This page collects calculated volume per atom, Debye temperature and shear modulus for 17 crystals of four elements. The calculations were carried out in UPET at the PET-OMAD-S level.

| crystal | structure | volume per atom (Å³) | elastic Debye temperature (K) | shear modulus (GPa) |
|---|---|---|---|---|
| TaNb4VN6 | Amm2 | 10.1 | 659 | 174.42 |
| Hf3TiCN3 | P4mm | 11.2 | 550 | 164.70 |
| YSc4InN6 | C2/m | 11.9 | 689 | 123.85 |
| TaAl2PO8 | P2 | 9.0 | 689 | 112.30 |
| ZrTaNbSi6 | P2 | 14.9 | 542 | 108.26 |
| TiTaSi2Ge2 | F222 | 14.9 | 490 | 107.42 |
| Sc2GaIn2N5 | R-3m | 11.4 | 541 | 89.79 |
| Hf4Si3GeS4 | I-42m | 16.4 | 412 | 84.55 |
| AlGa2BN4 | Cm | 9.7 | 572 | 66.19 |
| Sc2Al3In3N8 | Cmm2 | 13.1 | 489 | 59.07 |
| Al3Ga3Sb5P | Cm | 27.2 | 271 | 28.52 |
| MgPb4TeSe4 | R3m | 27.8 | 187 | 22.56 |
| AlIn3Sb3P | P3m1 | 30.7 | 219 | 22.08 |
| Hg6Sn2TeSe7 | Pm | 24.2 | 154 | 16.31 |
| LiGaSeS | Cm | 21.2 | 251 | 15.91 |
| K2Li2TeS | Imma | 25.3 | 252 | 13.88 |
| Mg6Te3Se2S | Pm | 28.8 | 213 | 13.14 |

Averaged over the 4 crystals that contain selenium, the Debye temperature is 201 K. For the remaining crystals, the average is 490 K. A tendency can be seen for the volume per atom to be smaller in crystals whose Debye temperature is higher. AlIn3Sb3P and Hg6Sn2TeSe7 go against this. Although the Debye temperature of AlIn3Sb3P (219 K) is higher than that of Hg6Sn2TeSe7 (154 K), a larger volume per atom is obtained for AlIn3Sb3P: 30.7 Å³ against 24.2 Å³.